A data brief on point defects in crystals that contain carbon: distance to the site's neighbours, change in volume per atom and density of states near the Fermi level

The distance to the site's neighbours, change in volume per atom and density of states near the Fermi level shown for the following 10 point defects in crystals that contain carbon were obtained by calculation, with PBEsol as the method and VASP as the code.

| crystal | crystal structure | defect | mean distance to neighbours (Å) | change in volume (%) | DOS within 0.4 eV of the Fermi level (states/eV per atom) |
|---|---|---|---|---|---|
| Si4GeC3 | Pmm2 | 16.7% N | 1.9821 | 0.260 | 0.152 |
| NbSiC2 | P3m1 | 5.56% N | 2.0054 | -0.290 | 0.198 |
| Ti3AlC | Pm-3m | Hf-doped, cell of 40 atoms | 2.1559 | 0.987 | 0.642 |
| NbSi2C3 | I-4m2 | Sb-doped, cell of 30 atoms | 2.1608 | 0.608 | 0.276 |
| TiTa2NbC4 | P2/m | 6.25% B | 2.2331 | 0.533 | 0.318 |
| Hf2CN | R-3m | 6.25% Zr, −0.5% biaxial strain in the (0001) plane | 2.3103 | 0.159 | 0.235 |
| Hf4NbC5 | I4/mmm | 20% O | 2.3159 | -0.797 | 0.249 |
| TiTa2C3 | P-3m1 | S-doped, cell of 24 atoms | 2.4233 | 3.778 | 0.330 |
| NbC | rock salt | 6.25% Cl | 2.5006 | 3.328 | 0.328 |
| GaMo2C | P6_3/mmc | 25% Sn, +1.2% biaxial strain in the (0001) plane | 2.9898 | 1.593 | 0.599 |

Crystals with a larger change in volume per atom tend to have a higher density of states near the Fermi level as well. The trend does not hold for Si4GeC3 with 16.7% N and Hf4NbC5 with 20% O. Although Si4GeC3 with 16.7% N has a larger change in volume per atom (0.260 % versus -0.797 %), its density of states near the Fermi level is lower, at 0.152 states/eV per atom compared with 0.249 states/eV per atom. The highest density of states near the Fermi level in the table belongs to Hf-doped Ti3AlC, at 0.642 states/eV per atom, and the lowest to Si4GeC3 with 16.7% N, at 0.152 states/eV per atom.